## Calculated change in volume per atom, substitution energy and distance to the site's neighbours of point defects in crystals that contain zirconium

For each of 8 point defects in crystals that contain zirconium, the file records the change in volume per atom, substitution energy and distance to the site's neighbours as calculated with r2SCAN using VASP.

```
crystal      crystal structure                      defect  change in volume (%)  substitution energy (eV)  mean distance to neighbours (Å)
ZrTiCN                     R3m   P-doped, cell of 28 atoms                 3.515                     1.133                            2.427
ZrHf2C3                  P-3m1  Cl-doped, cell of 24 atoms                 3.054                     0.584                            2.521
ZrAl3               Cu3Au type  Hf-doped, cell of 32 atoms                -0.230                     0.398                            2.876
Zr3HfO8                  I-42m  Ta-doped, cell of 48 atoms                -0.331                     3.502                            2.004
Zr2Sn2Se3S5                 Cm   P-doped, cell of 24 atoms                -0.626                     2.585                            2.593
ZrZn2              cubic Laves  Nb-doped, cell of 24 atoms                -1.320                     0.471                            3.033
ZrHfN                   Pmn2_1  Ta-doped, cell of 24 atoms                -1.356                     0.657                            2.205
ZrCr2              cubic Laves   W-doped, cell of 24 atoms                -1.870                     0.203                            2.925
```

The largest distance to the site's neighbours in the table belongs to Nb-doped ZrZn2 (3.033 Å), and the smallest to Ta-doped Zr3HfO8 (2.004 Å). On the whole, substitution energy and distance to the site's neighbours move in opposite directions: where the substitution energy is higher, the distance to the site's neighbours tends to be smaller.

One counter-example is P-doped Zr2Sn2Se3S5, whose substitution energy of 2.585 eV is higher than the 0.657 eV of Ta-doped ZrHfN. Even so, its distance to the site's neighbours is larger, at 2.593 Å compared with 2.205 Å. Splitting the table, the 3 crystals that contain hafnium average 2.243 Å in distance to the site's neighbours, and the remainder 2.771 Å. Defect energies are given for neutral defects, with atoms exchanged with the pure elements.